Crystals of space group Pm that contain sulfur: effective electron mass and band gap

The values of effective electron mass and band gap in this table are calculated, not measured. They come from r2SCAN+rVV10 runs in VASP for 12 crystals of space group Pm that contain sulfur. All calculations start from structures that had been relaxed with PBE+D3(BJ).

```
crystal,electron mass (mₑ),band gap (eV)
Sb8Te3Se2S7,0.30,0.686
ZrHf3Se2S6,0.51,0.860
Li2H2SO,0.75,3.946
PtSnSe2S2,0.70,0.400
TaReS4,0.65,0.651
GeSnSe2S2,0.41,0.493
Sb4SeS3I4,0.36,1.671
W3MoTe2Se4S2,0.55,0.726
Sb8TeSe4S7,0.33,0.913
Sb8Te4SeS7,0.28,0.582
Sb8Se5S7,0.37,1.071
Sb8Te5S7,0.30,0.525
```

Of all entries, Li2H2SO shows the largest effective electron mass (0.75 mₑ). The smallest effective electron mass belongs to Sb8Te4SeS7 (0.28 mₑ). Knowing the band gap of a crystal in this table says little about its effective electron mass. The mean effective electron mass is 0.32 mₑ for the 6 crystals that contain antimony. It is 0.59 mₑ for the remaining ones.